### Calculated net spin moment per atom and density of states near the Fermi level for crystals that contain niobium

The table lists net spin moment per atom and density of states near the Fermi level for 9 crystals that contain niobium, calculated with LDA in SIESTA. Mean atomic mass is taken from the formula alone.

<table>
<tr><th>crystal</th><th>structure</th><th>net moment per atom (μB)</th><th>DOS within 0.2 eV of the Fermi level (states/eV per atom)</th><th>mean atomic mass (u)</th></tr>
<tr><td>NbFePb2O6</td><td>P4/mmm</td><td>0.27</td><td>0.329</td><td>66</td></tr>
<tr><td>NbFeSn2O6</td><td>P4/mmm</td><td>0.25</td><td>0.338</td><td>48</td></tr>
<tr><td>NbCrSe4</td><td>Cmmm</td><td>0.43</td><td>0.551</td><td>77</td></tr>
<tr><td>NbVO4</td><td>I-4m2</td><td>0.30</td><td>0.620</td><td>35</td></tr>
<tr><td>TiNbO4</td><td>I-4m2</td><td>0.00</td><td>0.674</td><td>34</td></tr>
<tr><td>NbVTeS3</td><td>P3m1</td><td>0.11</td><td>0.687</td><td>61</td></tr>
<tr><td>NbVSe4</td><td>P-6m2</td><td>0.13</td><td>0.700</td><td>77</td></tr>
<tr><td>NbReS4</td><td>P-6m2</td><td>0.00</td><td>0.744</td><td>68</td></tr>
<tr><td>NbReSe3S</td><td>P3m1</td><td>0.00</td><td>0.769</td><td>91</td></tr>
</table>

The 3 crystals that contain sulfur have a mean net spin moment per atom of 0.04 μB, the rest 0.23 μB. On the whole, density of states near the Fermi level runs against net spin moment per atom: the larger the net spin moment per atom, the lower the density of states near the Fermi level, with exceptions. Compare NbCrSe4 and NbFePb2O6. NbCrSe4 has a larger net spin moment per atom (0.43 μB vs 0.27 μB), but its density of states near the Fermi level is higher: 0.551 states/eV per atom vs 0.329 states/eV per atom.